Runs in CP2K with PBE+D3 gave the electron affinity, ionisation energy, minimum direct gap and surface energy of the 7 films with (001) faces listed in the table.

```
crystal     crystal structure    film  electron affinity (eV)  ionisation energy (eV)  minimum direct gap (eV)  surface energy (J/m²)
AlNO4(001)               P2_1   7.9 Å                   6.627                   8.275                    1.649                   -1.1
GeO2(001)            P4_12_12   9.0 Å                   5.899                   7.926                    2.044                    1.5
SnO2(001)                Pa-3   7.7 Å                   6.894                   7.406                    0.550                    1.7
TeO2(001)            P4_32_12   5.6 Å                   5.481                   6.301                    0.993                    1.0
KF(001)             rock salt   8.1 Å                   0.677                   5.906                    5.229                    0.3
CaSe(001)           rock salt  11.8 Å                   2.523                   4.907                    2.383                    0.6
SrCO3(001)               Pnma  12.7 Å                   0.593                   4.404                    3.811                    0.8
```

The electron affinity was largest for SnO2(001) (6.894 eV) and smallest for SrCO3(001) (0.593 eV). The table showed a tendency for the ionisation energy to be higher in crystals whose electron affinity was larger. SnO2(001) and AlNO4(001) were one exception. Although SnO2(001) had the larger electron affinity (6.894 eV, against 6.627 eV for AlNO4(001)), its ionisation energy of 7.406 eV was lower than the 8.275 eV of AlNO4(001).